The minimum direct gaps of 14 crystals of space group Imm2 were computed at the HSEsol level with VASP. The table below gives the results. Structure relaxation had been done earlier with PBEsol. Unlike the other columns, the mean atomic mass came from the formula rather than from the calculations.

| crystal | minimum direct gap (eV) | mean atomic mass (u) |
|---|---|---|
| SiSn | 0.3 | 73 |
| Sc2GeTe2Se2 | 0.9 | 82 |
| AlGa2SbAs2 | 1.2 | 73 |
| AlGa3InAs5 | 1.2 | 73 |
| AlGaInAs3 | 1.2 | 73 |
| Al2Ga3Sb5 | 1.3 | 87 |
| Al6InSb5As2 | 1.4 | 74 |
| AlGa2As3 | 1.7 | 65 |
| Al3SbAs2 | 1.7 | 59 |
| Al3Sb2As | 1.8 | 67 |
| Al5As2P3 | 2.1 | 38 |
| Zn4CdSe4S | 2.2 | 72 |
| Rb2TiBr2Cl4 | 2.7 | 58 |
| Cs2TiBr2Cl4 | 2.8 | 68 |

Crystals with a larger minimum direct gap mostly had a lower mean atomic mass. Al2Ga3Sb5 (minimum direct gap 1.3 eV, mean atomic mass 87 u) and SiSn (minimum direct gap 0.3 eV, mean atomic mass 73 u) did not fit: the crystal with the larger minimum direct gap had the higher mean atomic mass. Cs2TiBr2Cl4 had the largest minimum direct gap, at 2.8 eV, and SiSn the smallest, at 0.3 eV.